# Calculated formation energy and lattice parameter a of crystals of space group P3m1

For 13 crystals of space group P3m1, the formation energy and lattice parameter a given below were calculated with PBE+D3(BJ) using GPAW 26.7.0.

```
crystal       formation energy (eV/atom)  a (Å)
ReTeSe                              0.06  3.339
BiPTe                               0.06  4.081
PtPI                               -0.20  3.730
Re2TeS3                            -0.26  3.218
ZrSn2Te3SeS2                       -0.58  3.850
NbPtSe3S                           -0.62  3.563
TaMo2SnSe3S5                       -0.68  3.318
Ta2WMoSe8                          -0.70  3.351
HfMoTeSe3                          -0.72  3.443
K2Al2Se3S                          -0.89  4.002
CdPbI4                             -0.90  4.365
Hf3V2Te2Se8                        -0.92  3.627
Zr4Se3S5                           -1.56  3.667
```

No consistent connection between formation energy and lattice parameter a appears in the table.